# Calculated ionisation energy, band gap, mean nearest-neighbour distance and surface energy of films with (10-10) faces that contain oxygen

In a series of Quantum ESPRESSO 7.5 calculations with PBEsol, the ionisation energy, band gap, mean nearest-neighbour distance and surface energy were determined for 6 films with (10-10) faces that contain oxygen, and the table summarizes the outcome.

```
crystal           crystal structure    film  ionisation energy (eV)  band gap (eV)  mean nearest-neighbour distance (Å)  surface energy (J/m²)
BeO(10-10)                 wurtzite   4.7 Å                    6.95           5.48                                1.517                  1.197
MgO(10-10)                 wurtzite   5.7 Å                    5.62           2.98                                1.897                  1.338
BaZnO2(10-10)                P3_121  11.9 Å                    4.27           1.98                                2.068                  0.898
ScGa2InO6(10-10)              P-3m1   8.6 Å                    6.38           1.87                                1.949                  1.034
MgZn5O6(10-10)                 P31m   9.7 Å                    6.30           1.57                                1.923                  1.061
Mg2ZnO3(10-10)                P-3m1   5.2 Å                    5.59           1.32                                1.960                  2.317
```

Crystals with a larger mean nearest-neighbour distance tend to have a lower ionisation energy, although the trend is not strict. Not all crystals follow the trend, as ScGa2InO6(10-10) and MgO(10-10) show. The mean nearest-neighbour distance is larger for ScGa2InO6(10-10) (1.949 Å versus 1.897 Å), but the ionisation energy of ScGa2InO6(10-10), 6.38 eV, is higher than that of MgO(10-10), 5.62 eV. The 3 crystals that contain zinc have a mean ionisation energy of 5.39 eV, while the remaining crystals average 6.32 eV. The ionisation energy spans a range from 4.27 eV for BaZnO2(10-10) up to 6.95 eV for BeO(10-10).